Computed elastic constant C11 and shear modulus of crystals of four elements

The table below lists the elastic constant C11 and shear modulus of 17 crystals of four elements. All values were calculated with PET-OMat-S in UPET.

| crystal | structure | C11 (GPa) | shear modulus (GPa) |
|---|---|---|---|
| Rb2Mg2BiSb | P4mm | 42.77 | 11.96 |
| NiAgAsI | R3m | 76.10 | 13.28 |
| Al3GaIn2Sb6 | P3m1 | 76.48 | 23.26 |
| Li5AlAgSn | R3m | 77.53 | 21.82 |
| Cu2AgAuSn2 | I4mm | 101.39 | 25.75 |
| SrCaLi2H6 | P4/mmm | 110.27 | 48.85 |
| CdGeAsN | P3m1 | 120.60 | 29.84 |
| Y2AlInN4 | P3m1 | 166.73 | 33.76 |
| Co2Cu2AsP | P4mm | 182.60 | 25.32 |
| LuFeBi2O6 | R3 | 185.00 | 42.52 |
| BaMoB2O6 | R-3 | 194.61 | 28.99 |
| Li2TaZnO4 | P-6m2 | 210.78 | 53.81 |
| TiCoNiSi3 | R3m | 230.42 | 60.08 |
| YScMn2O6 | P-3m1 | 232.38 | 68.00 |
| SrTaSeO2 | P4/mmm | 288.56 | 42.80 |
| Al3CoNiRu | P3m1 | 317.67 | 87.64 |
| HfCdSeO2 | P4/mmm | 344.36 | 49.83 |

HfCdSeO2 came out with the highest elastic constant C11, 344.36 GPa, and Rb2Mg2BiSb with the lowest elastic constant C11, 42.77 GPa. I found that a higher elastic constant C11 usually went together with a higher shear modulus. An exception to this was BaMoB2O6: its elastic constant C11 (194.61 GPa) was higher than that of SrCaLi2H6 (110.27 GPa), but its shear modulus (28.99 GPa) was lower than that of SrCaLi2H6 (48.85 GPa). A second departure from the tendency appeared for SrTaSeO2 against Li2TaZnO4. The higher elastic constant C11 belonged to SrTaSeO2 (288.56 GPa, compared with 210.78 GPa for Li2TaZnO4), but the shear modulus we calculated for SrTaSeO2 (42.80 GPa) is lower than that for Li2TaZnO4 (53.81 GPa). Averaged over the 3 crystals that contain silver, the elastic constant C11 was 85.01 GPa. For the other crystals it was 193.09 GPa.